The table lists the density, density of states near the Fermi level and volume per atom of 7 crystals that contain carbon, calculated with PBEsol in VASP. The mean atomic mass in the table was obtained from the chemical formula and was not a result of the calculations.

| crystal | density (g/cm³) | DOS within 0.2 eV of the Fermi level (states/eV per atom) | mean atomic mass (u) | volume per atom (Å³) |
|---|---|---|---|---|
| HfTiNb2C4 (R3m) | 8.7 | 0.31 | 57.53 | 11.03 |
| TiTaSiC (R3m) | 8.4 | 0.57 | 67.23 | 13.28 |
| TiW3C2N2 (P3m1) | 13.4 | 0.37 | 81.43 | 10.11 |
| TaNb3CN3 (P3m1) | 8.2 | 0.35 | 64.21 | 13.03 |
| Zr4MoC5 (R-3m) | 7.1 | 0.25 | 52.09 | 12.14 |
| Ta5VC4 (P-3m1) | 13.2 | 0.64 | 100.37 | 12.61 |
| W2MoSi3C3 (I4mm) | 9.5 | 0.38 | 64.88 | 11.33 |

The mean atomic mass tended to be higher where the density was higher, with some exceptions. The trend was broken by HfTiNb2C4 and TiTaSiC: although the density was higher for HfTiNb2C4 (8.7 g/cm³) than for TiTaSiC (8.4 g/cm³), the mean atomic mass of HfTiNb2C4 was lower, at 57.53 u against 67.23 u. Among these crystals, the density reached its maximum of 13.4 g/cm³ for TiW3C2N2 and its minimum of 7.1 g/cm³ for Zr4MoC5.